# Computed formation energy, volume per atom and density of crystals that contain indium

We calculated the formation energy, volume per atom and density of 8 crystals that contain indium with PBEsol, using SIESTA, and the results are collected in the table. The mean atomic mass is not a calculated result. It follows directly from the formula.

\begin{tabular}{lrrrrr}
\hline
crystal & structure & formation energy (eV/atom) & volume per atom (Å³) & density (g/cm³) & mean atomic mass (u) \\
\hline
In2Cu3Ag3 & Pm & 0.042 & 15.911 & 9.7 & 92.99 \\
In3SbP2 & Pmm2 & -0.122 & 28.742 & 5.1 & 88.03 \\
AlIn4Sb3As2 & R3m & -0.127 & 31.411 & 5.3 & 100.14 \\
InAuSn & Cm & -0.150 & 24.148 & 9.9 & 143.50 \\
In3As2P & Imm2 & -0.195 & 27.569 & 5.3 & 87.55 \\
AlIn3As3P & Pm & -0.264 & 26.332 & 4.9 & 78.40 \\
LiIn2Pd & Heusler & -0.468 & 17.532 & 8.1 & 85.75 \\
Al3InN4 & C2/m & -1.026 & 9.546 & 5.5 & 31.47 \\
\hline
\end{tabular}

Of all the crystals listed, In2Cu3Ag3 has the highest formation energy (0.042 eV/atom) and Al3InN4 the lowest (-1.026 eV/atom). There is a tendency here: where the formation energy is higher, the mean atomic mass is mostly higher as well. In2Cu3Ag3 does not fit this tendency: its formation energy is higher than that of InAuSn (0.042 eV/atom against -0.150 eV/atom), yet its mean atomic mass is lower (92.99 u against 143.50 u). The mean formation energy is -0.472 eV/atom for the 3 crystals that contain aluminium and -0.179 eV/atom for all the others.